### Crystals that contain potassium: bulk moduli

In this section we compare 8 crystals that contain potassium. With r2SCAN in the unnamed plane-wave code, we calculate their bulk moduli, which the table lists. We obtain the mean atomic mass from the formula, not from the calculations.

| crystal | structure | bulk modulus (GPa) | mean atomic mass (u) |
|---|---|---|---|
| K2Te | antifluorite | 14 | 68.6 |
| K2PtCl6 | Fm-3m | 17 | 54.0 |
| KCSN | Pbcm | 18 | 24.3 |
| K2S | antifluorite | 20 | 36.8 |
| K2O | antifluorite | 35 | 31.4 |
| K3GaF6 | Fm-3m | 44 | 30.1 |
| KMgF3 | cubic perovskite | 78 | 24.1 |
| KNiF3 | cubic perovskite | 89 | 31.0 |

Of all the crystals here, KNiF3 shows the highest bulk modulus, at 89 GPa, while K2Te shows the lowest bulk modulus, at 14 GPa. Most crystals follow one pattern here: the higher the mean atomic mass, the lower the bulk modulus. K2O does not follow this trend. Its mean atomic mass is higher than that of KCSN (31.4 u against 24.3 u), but its bulk modulus is higher (35 GPa against 18 GPa). KCSN and KMgF3 have nearly the same mean atomic mass (24.3 u and 24.1 u), but their bulk moduli differ clearly (18 GPa and 78 GPa).